# Volume per atom and density in elemental crystals

This table gives calculated volume per atom and density of 15 elemental crystals. The calculations were done with PBEsol+D3(BJ) in VASP.

| crystal | structure | volume per atom (Å³) | density (g/cm³) |
|---|---|---|---|
| Li | bcc | 18.2 | 0.6 |
| Li | hcp | 18.1 | 0.6 |
| Be | hcp | 7.5 | 2.0 |
| C | Fmmm | 8.7 | 2.3 |
| Cl | Cmce | 24.0 | 2.5 |
| Si | I4_1/amd | 14.5 | 3.2 |
| Ge | diamond | 22.2 | 5.4 |
| Sn | diamond | 33.9 | 5.8 |
| Sn | bcc | 24.9 | 7.9 |
| Sb | hcp | 24.7 | 8.2 |
| Co | hcp | 10.1 | 9.7 |
| Bi | R-3m | 32.5 | 10.7 |
| Pd | bcc | 14.2 | 12.5 |
| Re | hcp | 14.3 | 21.6 |
| Pt | bcc | 14.8 | 21.9 |

No consistent trend connects the densities to the volumes per atom in this set. Density equals mean atomic mass over volume per atom. In units of u and Å³, the factor 1.6605 converts the ratio to g/cm³. Similar volume per atom does not mean similar density: Si and Re have volumes per atom of 14.5 Å³ and 14.3 Å³, yet densities of 3.2 g/cm³ and 21.6 g/cm³.